# Table of Poisson's ratio, volume per atom and transverse speed of sound for crystals of three elements

This exercise uses calculated data for 10 crystals of three elements. The table gives Poisson's ratio, volume per atom and transverse speed of sound, obtained with PET-MAD-S 1.6 in UPET 0.3.1.

| crystal | structure | Poisson's ratio | volume per atom (Å³) | transverse speed of sound (km/s) |
|---|---|---|---|---|
| Sr3SbN | Pm-3m | 0.20 | 27.761 | 2.8 |
| LiSbS3 | R3c | 0.27 | 20.127 | 2.7 |
| VWN | Cm | 0.35 | 11.218 | 2.8 |
| ZrHfN2 | R3m | 0.35 | 15.015 | 2.8 |
| Ti3MoN2 | Imm2 | 0.28 | 12.284 | 4.1 |
| NbWO4 | Cmmm | 0.32 | 11.358 | 3.6 |
| ZrHf4C5 | Immm | 0.18 | 12.629 | 3.9 |
| Zr4VC5 | R-3m | 0.21 | 12.261 | 5.0 |
| SiGeC6 | P-4m2 | 0.16 | 8.258 | 7.6 |
| LaLuF6 | P2/m | 0.33 | 15.714 | 2.2 |

There is a general trend between the transverse speed of sound and the volume per atom. It is not strict, but a higher transverse speed of sound mostly means a smaller volume per atom. Ti3MoN2 and VWN run against this tendency. Although Ti3MoN2 has the higher transverse speed of sound (4.1 km/s, compared with 2.8 km/s for VWN), its volume per atom of 12.284 Å³ is larger than the 11.218 Å³ of VWN. Of all the crystals, Sr3SbN has the largest volume per atom, with 27.761 Å³. At the other end stands SiGeC6, with 8.258 Å³. The mean volume per atom depends on the group. It is 11.049 Å³ for the 3 crystals that contain carbon. It is 16.211 Å³ for those that do not.